Calculated band gap and electron affinity for films that contain indium

For 12 films that contain indium, we calculated the band gap and electron affinity with PBE, using VASP 6.6.1, and collect the results here. Before these calculations, the crystal structures were relaxed with LDA.

```
crystal             crystal structure                     film  band gap (eV)  electron affinity (eV)
InN(10-10)                   wurtzite                   12.2 Å          0.193                   4.791
In2O3(0001)                      R-3c                    7.2 Å          1.745                   4.773
GaInN2(11-20)                       –   8 Å, In at the surface          0.819                   4.485
Ga3InO6(100)                        –  12 Å, In at the surface          2.324                   4.238
Al2InSb3(11-20)                  P3m1                    8.8 Å          0.715                   4.029
InP(10-10)                   wurtzite                   10.7 Å          1.149                   3.934
AlIn2Sb3(11-20)                  P3m1                    9.0 Å          0.728                   3.906
InTlTe2(101)                   I4/mcm                    5.4 Å          0.958                   3.889
GaInSb2(11-20)                    R3m                    8.9 Å          0.668                   3.857
InCuTe2(110)                    I-42d                    4.3 Å          0.996                   3.731
ScInN2(010)                      Pmmn                    9.0 Å          1.524                   2.503
Y2Ga5In3N10(11-20)                  –    8 Å, Y at the surface          1.258                   2.379
```

Of all entries, Ga3InO6(100) has the largest band gap, at 2.324 eV, and InN(10-10) the smallest, at 0.193 eV. For these crystals, knowing the electron affinity says little about the band gap. Compare InN(10-10) and In2O3(0001). Their electron affinities are close, 4.791 eV and 4.773 eV, yet their band gaps are 0.193 eV and 1.745 eV. Taken as a group, the 3 crystals that contain antimony have a mean band gap of 0.704 eV, while the others have one of 1.218 eV.